Calculated density, formation energy and lattice parameter a of crystals of space group P3m1

For 15 crystals of space group P3m1 I calculated the density, formation energy and lattice parameter a with PET-OMat-S+D3(BJ), using UPET 0.3.1, and the following table sets out the results. Unlike the other values, the mean atomic mass follows from the chemical formula and not from the calculations.

| crystal | density (g/cm³) | formation energy (eV/atom) | mean atomic mass (u) | a (Å) |
|---|---|---|---|---|
| SiC | 3.2 | -0.3109 | 20.05 | 3.072 |
| SiPbN2 | 7.3 | -0.2286 | 65.82 | 3.123 |
| SiPbC2 | 7.6 | 0.8376 | 64.83 | 3.391 |
| AlBP2 | 2.7 | -0.2271 | 24.93 | 3.472 |
| Ga4TeSeS2 | 4.7 | -0.5295 | 68.70 | 3.769 |
| Zn3CdS4 | 4.4 | -0.8040 | 54.60 | 3.873 |
| GaIn3Se2S2 | 5.0 | -0.5347 | 79.53 | 3.891 |
| GaIn2P3 | 4.6 | -0.2289 | 65.38 | 4.060 |
| AlGa2InTe4 | 5.3 | -0.2907 | 98.96 | 4.142 |
| HgPbS2 | 6.8 | -0.1999 | 117.98 | 4.205 |
| HgPbSe2 | 7.4 | -0.1476 | 141.43 | 4.334 |
| BiSbTe2 | 7.5 | -0.1586 | 146.48 | 4.367 |
| Ca2AsI | 3.5 | -1.4799 | 70.49 | 4.389 |
| Hg2TeSe | 7.8 | -0.1065 | 151.94 | 4.502 |
| HgPbTe2 | 7.3 | -0.0461 | 165.75 | 4.567 |

Where the density is higher, the formation energy is mostly higher as well. Compare GaIn3Se2S2 and AlBP2. The density is 5.0 g/cm³ for GaIn3Se2S2 and 2.7 g/cm³ for AlBP2, the formation energy -0.5347 eV/atom and -0.2271 eV/atom. Here the crystal with the higher density has the lower formation energy, contrary to the trend.